## Crystals of space group Pm-3n: mean nearest-neighbour distances

For 9 crystals of space group Pm-3n, the table gives the mean nearest-neighbour distances that CP2K yields at the PBE level. Unlike the other columns, the mean atomic mass depends only on the formula.

| crystal | mean nearest-neighbour distance (Å) | mean atomic mass (u) |
|---|---|---|
| V3Pb | 2.61 | 90 |
| Nb3In | 2.74 | 98 |
| AlMo3 | 2.56 | 79 |
| Cr3Ge | 2.36 | 57 |
| Cr3Si | 2.32 | 46 |
| GaMo3 | 2.56 | 89 |
| PtMo3 | 2.58 | 121 |
| Ta3Si | 2.63 | 143 |
| Ti3Ir | 2.58 | 84 |

Crystals with a higher mean atomic mass mostly have a larger mean nearest-neighbour distance as well. PtMo3 and V3Pb run against this tendency: PtMo3 has the higher mean atomic mass of the two (121 u against 90 u), yet its mean nearest-neighbour distance, 2.58 Å, is smaller than that of V3Pb, 2.61 Å. The table places Nb3In at the top in mean nearest-neighbour distance, with 2.74 Å, and Cr3Si at the bottom, with 2.32 Å.